### Densities of states near the Fermi level of crystals that contain zirconium

Values of densities of states near the Fermi level for 11 crystals that contain zirconium. They were calculated in VASP 6.6.1 with r2SCAN. Relaxation of the structures was done earlier, with PBEsol. The column for mean atomic mass is not computed. It is taken from the chemical formula.

```
crystal             DOS within 0.2 eV of the Fermi level (states/eV per atom)  mean atomic mass (u)
SrZrFe2O6 (R32)                                                         0.385                 38.65
Zr3SiO4 (Imm2)                                                          0.338                 45.72
ZrTiNi4Si4 (Cmmm)                                                       0.632                 48.62
ZrNb3C2N2 (P3m1)                                                        0.369                 52.75
ZrSiSnC (Pmm2)                                                          0.605                 62.51
ZrTiSe4 (I-4m2)                                                         0.146                 75.83
ZrHf2C3 (P-3m1)                                                         0.121                 80.71
ZrNiPt2Si4 (Pm)                                                         0.489                 81.55
ZrHf3N4 (P4/mmm)                                                        0.286                 85.34
Zr4Cu3Ir (P4/mmm)                                                       0.955                 93.47
ZrW2 (cubic Laves)                                                      0.419                152.97
```

No clear trend connects density of states near the Fermi level with mean atomic mass for these crystals. Zr4Cu3Ir has the highest density of states near the Fermi level in the table, 0.955 states/eV per atom. ZrHf2C3 has the lowest density of states near the Fermi level, 0.121 states/eV per atom.